For 6 crystals of space group P4/nmm, the table gives the lattice parameter a, density and formation energy. These values come from calculations with RPBE+D3, carried out in VASP. Unlike the other columns, the mean atomic mass needs no calculation beyond the chemical formula.

```json
[
  {"crystal": "LiMgBi", "mean atomic mass (u)": 80.08, "a (Å)": 4.39, "density (g/cm³)": 5.8, "formation energy (eV/atom)": -0.455},
  {"crystal": "CaLiBi", "mean atomic mass (u)": 85.33, "a (Å)": 4.65, "density (g/cm³)": 5.3, "formation energy (eV/atom)": -0.866},
  {"crystal": "SrSnP", "mean atomic mass (u)": 79.10, "a (Å)": 4.41, "density (g/cm³)": 4.5, "formation energy (eV/atom)": -0.763},
  {"crystal": "MgSnP", "mean atomic mass (u)": 58.00, "a (Å)": 3.92, "density (g/cm³)": 4.3, "formation energy (eV/atom)": -0.326},
  {"crystal": "LiSnP", "mean atomic mass (u)": 52.21, "a (Å)": 3.82, "density (g/cm³)": 3.9, "formation energy (eV/atom)": -0.082},
  {"crystal": "LiAlSi", "mean atomic mass (u)": 20.67, "a (Å)": 3.98, "density (g/cm³)": 2.0, "formation energy (eV/atom)": -0.177}
]
```

On the whole, crystals with a larger lattice parameter a have a lower formation energy, though there are exceptions. The tendency does not always hold. For LiAlSi the lattice parameter a is 3.98 Å, for MgSnP it is 3.92 Å. The formation energy of LiAlSi is −0.177 eV/atom, which is higher than the −0.326 eV/atom of MgSnP. If we separate out the 3 crystals that contain tin, their mean lattice parameter a is 4.05 Å, against 4.34 Å for the rest. Of all the crystals listed, CaLiBi has the largest lattice parameter a (4.65 Å) and LiSnP the smallest (3.82 Å).